## Results for point defects in crystals that contain aluminium: maximum atomic spin moment and distance to the site's neighbours

The following 9 point defects in crystals that contain aluminium were calculated with PBEsol in VASP, and the table gives their maximum atomic spin moment and distance to the site's neighbours.

| crystal | crystal structure | defect | max. spin moment of an atom (μB) | mean distance to neighbours (Å) |
|---|---|---|---|---|
| AlN | zinc blende | 6.25% Co | 2.61 | 1.9346 |
| ScZnAlO4 | R3m | Cu-doped, cell of 28 atoms | 0.59 | 1.9778 |
| Al3GaO6 | R3 | Ge-doped, cell of 40 atoms | 0.33 | 2.0802 |
| YAlO3 | R32 | Zr-doped, cell of 40 atoms | 0.48 | 2.1643 |
| Sc2AlN3 | Cmc2_1 | Pb-doped, cell of 36 atoms | 0.19 | 2.2743 |
| AlMoB | Cmcm | Mn-doped, cell of 30 atoms | 0.02 | 2.2871 |
| Sc2AlGaO6 | R3 | Pb-doped, cell of 40 atoms | 0.24 | 2.3265 |
| AlP | zinc blende | Pb-doped, cell of 32 atoms | 0.10 | 2.6547 |
| AlCoCu2 | P4mm | Au-doped, cell of 32 atoms | 0.27 | 2.6895 |

In general, the maximum atomic spin moment is smaller where the distance to the site's neighbours is larger. The relation is a tendency, not a rule. A counterexample is Au-doped AlCoCu2 against Mn-doped AlMoB: its distance to the site's neighbours is larger (2.6895 Å against 2.2871 Å), but its maximum atomic spin moment of 0.27 μB is larger than the 0.02 μB of Mn-doped AlMoB. The maximum atomic spin moment ranges from 0.02 μB for Mn-doped AlMoB to 2.61 μB for AlN with 6.25% Co.